### Band gap, effective electron mass and effective hole mass: results for crystals that contain selenium

This table holds band gap, effective electron mass and effective hole mass for 9 crystals that contain selenium. The calculations used AM05 as implemented in Quantum ESPRESSO. Geometries were taken from an earlier relaxation with PBEsol. The mean atomic mass was not computed. It is taken from each formula.

| crystal | structure | band gap (eV) | electron mass (mₑ) | mean atomic mass (u) | hole mass (mₑ) |
|---|---|---|---|---|---|
| LiAsSe2 | Cm | 0.382 | 0.09 | 60.0 | 0.256 |
| NaLiAs2Se4 | Cm | 0.543 | 0.12 | 62.0 | 0.444 |
| ZnBeCdSe3 | P3m1 | 1.111 | 0.12 | 70.6 | 0.312 |
| CaZnCdSe3 | P3m1 | 0.963 | 0.12 | 75.8 | 0.496 |
| ZrHfSe2O2 | Pmm2 | 0.700 | 0.23 | 76.6 | 0.447 |
| Cd3Se2S | I-4m2 | 0.654 | 0.07 | 87.9 | 0.196 |
| Zn5Te4Se | R3m | 0.732 | 0.10 | 91.6 | 0.196 |
| Cd5Te4Se | R3m | 0.409 | 0.06 | 115.1 | 0.139 |
| GaTlTeSe | P4/mbm | 0.433 | 0.41 | 120.2 | 0.442 |

CaZnCdSe3 has the largest effective hole mass, at 0.496 mₑ. Cd5Te4Se has the smallest effective hole mass, at 0.139 mₑ. Crystals with a larger effective electron mass mostly have a larger effective hole mass as well. GaTlTeSe is an exception. Its effective electron mass is larger than that of CaZnCdSe3 (0.41 mₑ against 0.12 mₑ), but its effective hole mass is smaller (0.442 mₑ against 0.496 mₑ).